Data on crystals of three elements: density and mean nearest-neighbour distance

Calculations with PBEsol in VASP 6.6.1 provided the density and mean nearest-neighbour distance for the 8 crystals of three elements in the following table. The column of mean atomic mass derives from the chemical formula rather than from the calculations.

| crystal | density (g/cm³) | mean atomic mass (u) | mean nearest-neighbour distance (Å) |
|---|---|---|---|
| ZrPdPb2 (P4/nmm) | 11.6 | 153 | 2.92 |
| Mn4Te3Se (P-6m2) | 7.0 | 85 | 2.71 |
| LiAlTe2 (P3m1) | 4.6 | 72 | 2.75 |
| Al4CuPt (I422) | 6.7 | 61 | 2.56 |
| Al2Co5Cu3 (Pm) | 7.9 | 54 | 2.43 |
| FeNiP (P-62m) | 7.6 | 49 | 2.21 |
| KClO4 (I4_1/a) | 2.6 | 23 | 1.69 |
| KNa2N9 (C2/m) | 1.8 | 18 | 1.54 |

There is a tendency for the mean nearest-neighbour distance to be larger where the mean atomic mass is higher. For Mn4Te3Se and LiAlTe2, the tendency is reversed. Although Mn4Te3Se has the higher mean atomic mass (85 u against 72 u), its mean nearest-neighbour distance of 2.71 Å is smaller than that of LiAlTe2, 2.75 Å. Among these crystals, the largest mean nearest-neighbour distance belongs to ZrPdPb2, at 2.92 Å, and the smallest to KNa2N9, at 1.54 Å.